# Density of states near the Fermi level, surface energy and work function for a set of films that contain lead

The table lists 6 films that contain lead with their density of states near the Fermi level, surface energy and work function. We calculate all values with PBE in Quantum ESPRESSO 7.5.

```json
[
  {"crystal": "Sc2Pb(10-10)", "crystal structure": "P6_3/mmc", "film": "4.4 Å", "DOS within 0.2 eV of the Fermi level (states/eV per atom)": 1.533, "surface energy (J/m²)": 1.03, "work function (eV)": 3.71},
  {"crystal": "Sr2Ag2PbAs(11-20)", "crystal structure": "P-6m2", "film": "4.7 Å", "DOS within 0.2 eV of the Fermi level (states/eV per atom)": 1.000, "surface energy (J/m²)": 0.59, "work function (eV)": 3.61},
  {"crystal": "PtPb(10-10)", "crystal structure": "NiAs type", "film": "3.8 Å", "DOS within 0.2 eV of the Fermi level (states/eV per atom)": 0.669, "surface energy (J/m²)": 0.61, "work function (eV)": 4.03},
  {"crystal": "LaAl2Pb2(10-11)", "crystal structure": "P-3m1", "film": "7.3 Å", "DOS within 0.2 eV of the Fermi level (states/eV per atom)": 0.544, "surface energy (J/m²)": 0.33, "work function (eV)": 3.93},
  {"crystal": "ZnCu2PbS4(100)", "crystal structure": "I-4", "film": "8.3 Å", "DOS within 0.2 eV of the Fermi level (states/eV per atom)": 0.484, "surface energy (J/m²)": 0.35, "work function (eV)": 4.57},
  {"crystal": "BaPb(010)", "crystal structure": "Cmcm", "film": "12.9 Å", "DOS within 0.2 eV of the Fermi level (states/eV per atom)": 0.372, "surface energy (J/m²)": 0.23, "work function (eV)": 2.08}
]
```

As a rule, a higher density of states near the Fermi level comes with a higher surface energy. The rule is a tendency, not a law. An exception is Sr2Ag2PbAs(11-20) against PtPb(10-10). Its density of states near the Fermi level is higher (1.000 states/eV per atom against 0.669 states/eV per atom), yet its surface energy is lower (0.59 J/m² against 0.61 J/m²).